## Table of maximum atomic spin moment and density of states near the Fermi level for point defects in crystals that contain cobalt

We calculated the maximum atomic spin moment and density of states near the Fermi level of 9 point defects in crystals that contain cobalt with RPBE in VASP 6.6.1. The results are collected in the table below. All structures had first been relaxed with PBEsol. The properties were then calculated with another method.

```
crystal     crystal structure                                           defect  max. spin moment of an atom (μB)  DOS within 0.4 eV of the Fermi level (states/eV per atom)
Mn2CoIrGe2              P-6m2                       Ru-doped, cell of 36 atoms                              2.92                                                        0.7
Fe8Co3Ni                Pm-3m              Ni-on-Co antisite, cell of 24 atoms                              2.74                                                        0.9
Fe5Co2Ni3                P2/m                                           20% Pt                              2.73                                                        0.9
CoO                      R-3m                       Cr-doped, cell of 28 atoms                              2.66                                                        0.8
CoNiRu2                  Pmmm                                           25% Fe                              2.42                                                        1.3
FeCoB                    Ima2                                            25% C                              2.00                                                        0.8
Co                        fcc                 C interstitial, cell of 28 atoms                              1.71                                                        1.1
HfCo2             cubic Laves                       Ni-doped, cell of 24 atoms                              0.59                                                        1.2
Al4CoNiPt2               Amm2  25% Cu, +1.5% biaxial strain in the (001) plane                              0.48                                                        0.4
```

In this table, the density of states near the Fermi level and the maximum atomic spin moment show no clear relation. The largest maximum atomic spin moment in the table belongs to Ru-doped Mn2CoIrGe2 (2.92 μB), and the smallest to Al4CoNiPt2 with 25% Cu (0.48 μB).